**The work function and energy above the bulk of sheets that contain titanium from calculation**

The table below lists the work function and energy above the bulk of 13 sheets that contain titanium, all calculated with LDA in CP2K 2026.2.

```
crystal            form  work function (eV)  energy above the bulk (J/m²)
TiIN           2 layers               5.506                          0.15
TiBrO      single layer               5.133                          0.17
TiSnSe4        2 layers               5.825                          0.23
ZrTiSn2S8  single layer               6.547                          0.25
ZrTiSe4    single layer               5.454                          0.27
TiTeSe     single layer               5.052                          0.28
Ti2Te2C        2 layers               4.632                          0.28
ZrTiPTe2       2 layers               5.287                          0.29
TiSnS4         2 layers               6.429                          0.30
ZrTiTe4    single layer               5.112                          0.32
TiSe2          5 layers               5.459                          0.33
TiTe2          2 layers               5.116                          0.34
TiMoS4     single layer               6.250                          0.42
```

The energy above the bulk is highest for TiMoS4 (0.42 J/m²) and lowest for TiIN (0.15 J/m²). If you compare the energy above the bulk with the work function crystal by crystal, no clear trend appears. In work function, TiBrO and TiTe2 hardly differ (5.133 eV and 5.116 eV). In energy above the bulk, on the other hand, they are clearly different (0.17 J/m² and 0.34 J/m²).